### Results for films that contain magnesium: mean nearest-neighbour distance, band gap and work function

Calculations with r2SCAN in the unnamed code gave the mean nearest-neighbour distance, band gap and work function of the 16 films that contain magnesium shown below.

```
crystal,crystal structure,film,mean nearest-neighbour distance (Å),band gap (eV),work function (eV)
Mg3Cd2Cu20P10(001),–,"9 Å, Cd at the surface",2.30,0.0,4.7
MgSc(110),CsCl type,7.6 Å,3.06,0.0,3.9
MgB2(10-11),P6/mmm,6.3 Å,1.91,0.0,3.7
Mg2PtSn(0001),P6_3/mmc,8.4 Å,2.72,0.0,2.6
MgSi(010),P-1,5.8 Å,2.55,0.0,3.2
Mg3Sn(0001),P6_3/mmc,5.2 Å,3.13,0.0,3.9
Ca2Mg3Cu20P10(001),–,"9 Å, Ca at the surface",2.32,0.0,4.2
MgTi(110),CsCl type,7.1 Å,2.82,0.0,4.2
MgHgS2(110),P4/mmm,8.1 Å,2.63,0.0,5.0
LaMg2Zn2(100),I4/mmm,4.3 Å,2.72,0.0,3.4
BaMgAgGe2(100),I-4m2,4.5 Å,2.73,0.0,2.8
Mg2Pt(101),I4/mcm,6.3 Å,2.61,0.0,3.9
Mg2Ge(311),antifluorite,13.4 Å,2.64,0.0,3.9
Mg2ZnAg(110),Heusler,9.4 Å,2.84,0.0,4.0
MgIn3(100),I4/mmm,11.5 Å,3.21,0.0,4.1
MgTiTlAg(110),F-43m,12.0 Å,2.84,0.0,4.2
```

No clear relation between work function and mean nearest-neighbour distance is apparent in this table. The mean nearest-neighbour distance ranges from 1.91 Å for MgB2(10-11) to 3.21 Å for MgIn3(100).